Point defects in crystals that contain aluminium: change in volume per atom, distance to the site's neighbours and density of states near the Fermi level

For each of 15 point defects in crystals that contain aluminium, the table gives change in volume per atom, distance to the site's neighbours and density of states near the Fermi level. Values are results of HSE06 calculations carried out with the unnamed code.

| crystal | crystal structure | defect | change in volume (%) | mean distance to neighbours (Å) | DOS within 0.4 eV of the Fermi level (states/eV per atom) |
|---|---|---|---|---|---|
| AlPt | P2_13 | 3.12% Mn | 0.45 | 2.73 | 0.1 |
| NbAl3 | I4/mmm | 3.7% In | 1.13 | 2.88 | 0.1 |
| Al3Ir | P6_3/mmc | 4.17% Ga | 0.11 | 2.76 | 0.2 |
| AlCu | C2/m | 20% Hg | 5.11 | 2.79 | 0.2 |
| Al3Ni2 | P-3m1 | Pb-doped, cell of 30 atoms | 2.32 | 2.78 | 0.2 |
| Al3Cu2 | P-3m1 | Sn-doped, cell of 30 atoms | 2.56 | 2.63 | 0.2 |
| Ti2AlC | P6_3/mmc | 12.5% Sn | 0.76 | 2.98 | 0.3 |
| La2MgZn3Al4 | P-4m2 | Ga-doped, cell of 30 atoms | -0.05 | 2.61 | 0.3 |
| AlNi | CsCl type | Sb-doped, cell of 32 atoms | 2.02 | 2.54 | 0.3 |
| CaAl2Ni3 | P6/mmm | Ba-doped, cell of 36 atoms | 1.84 | 3.25 | 0.3 |
| Al | Immm | Nb-doped, cell of 48 atoms | 0.12 | 2.81 | 0.4 |
| Sr2AlGa3Au4 | C222 | Pd-doped, cell of 30 atoms | -0.46 | 2.54 | 0.4 |
| TiAl3 | Cu3Au type | Ge-doped, cell of 32 atoms | -0.03 | 2.80 | 0.4 |
| AlRu | CsCl type | 6.25% Gd | 3.81 | 2.83 | 0.5 |
| Nb4Al3 | P6/mmm | Zn-doped, cell of 28 atoms | -0.27 | 2.80 | 0.6 |

No clear dependence of the distance to the site's neighbours on the change in volume per atom can be read from the table.